Bulk modulus and formation energy computed for crystals of the Cu3Au type

For this table I ran the unnamed code with HSE06 on 10 crystals of the Cu3Au type and took their bulk modulus and formation energy from the output. Keep in mind that the mean atomic mass is not a computed result. It is fixed by the composition.

| crystal | bulk modulus (GPa) | formation energy (eV/atom) | mean atomic mass (u) |
|---|---|---|---|
| Zn3Al | 73 | 0.0427 | 55.8 |
| TiNi3 | 212 | -0.4077 | 56.0 |
| Fe3As | 139 | -0.1852 | 60.6 |
| CoCu3 | 128 | 0.0016 | 62.4 |
| VRu3 | 322 | -0.0968 | 88.5 |
| VRh3 | 295 | -0.5017 | 89.9 |
| Co3Pt | 107 | -0.2551 | 93.0 |
| CoAg3 | 96 | 0.0731 | 95.6 |
| CoPt3 | 222 | -0.3871 | 161.0 |
| CoAu3 | 144 | -0.0565 | 162.5 |

There is a loose tendency for crystals with a higher formation energy to have a lower bulk modulus. VRu3 and TiNi3 don't fit the trend. Although VRu3 has the higher formation energy (-0.0968 eV/atom versus -0.4077 eV/atom), its bulk modulus is higher: 322 GPa against 212 GPa. When only one element is replaced by the next one down its group, the bulk modulus goes up and down: CoCu3 128 GPa, CoAg3 96 GPa, CoAu3 144 GPa.